The following table gathers calculated minimum direct gaps for 13 crystals of space group Amm2. The calculations were performed in GPAW 26.7.0 at the GLLB-SC level. The geometries used here are those obtained from an earlier relaxation with PBE. The mean atomic mass is not a result of the calculations but follows directly from the chemical formula.

| crystal | minimum direct gap (eV) | mean atomic mass (u) |
|---|---|---|
| Zr3HfO8 | 7.335 | 48 |
| Ba2CaHf3O9 | 6.833 | 66 |
| KScHf2O6 | 6.797 | 54 |
| Ta2NbAsO10 | 5.420 | 49 |
| CaTiO3 | 4.974 | 27 |
| Zr2HfTiO8 | 4.876 | 45 |
| ScNbGe2O6 | 4.841 | 38 |
| PbTiO3 | 3.996 | 61 |
| ZrTiPb2O6 | 3.982 | 65 |
| KNa2S3 | 3.095 | 30 |
| Al2Ga2AsP3 | 2.362 | 45 |
| Zn3CdO4 | 1.522 | 47 |
| AlGa3As3P | 1.359 | 61 |

The minimum direct gap does not appear to follow the mean atomic mass in any consistent way here. For the other crystals the mean minimum direct gap is 3.506 eV, while for the 4 that contain hafnium it is 6.460 eV. The minimum direct gap is largest for Zr3HfO8, with 7.335 eV, and smallest for AlGa3As3P, with 1.359 eV.